**Results for crystals that contain phosphorus: effective electron mass and band gap**

The table lists the effective electron mass and band gap of 16 crystals that contain phosphorus, which we calculate with r2SCAN in VASP 6.6.1. We take the crystal structures as relaxed with PBEsol and do not relax them again.

```
crystal,structure,electron mass (mₑ),band gap (eV)
LiZnPTeSe3,P1,0.83,1.4
Al10Sb5As4P,P1,0.35,1.3
Ca4SbPO,I4mm,0.27,1.5
Lu2VPO8,I-4m2,1.86,3.4
InPO4,I4_1/amd,0.36,3.9
In3AsP2,Imm2,0.05,0.7
Al2BP3,I-4m2,0.34,1.1
AlGa4P5,R3m,0.34,1.9
Ga6As5P,P3m1,0.07,1.1
Al4Sb3P,Pmm2,0.26,0.9
Al5AsP4,R3m,0.32,1.6
In3SbP2,Imm2,0.05,0.4
AlInSbP,P-4m2,0.11,0.5
Cd2Ag2AsPO8,Amm2,0.32,0.9
AlIn3SbAsP2,Cm,0.07,0.3
Al3Ga2In3As6P2,Pm,0.10,1.3
```

In most cases a larger band gap comes with a larger effective electron mass. A case that does not fit is the comparison of Al3Ga2In3As6P2 (band gap 1.3 eV, effective electron mass 0.10 mₑ) with Cd2Ag2AsPO8 (band gap 0.9 eV, effective electron mass 0.32 mₑ), where the larger band gap is accompanied by a smaller effective electron mass. Grouping the 4 crystals that contain oxygen gives a mean effective electron mass of 0.70 mₑ. Outside this group the mean is 0.24 mₑ.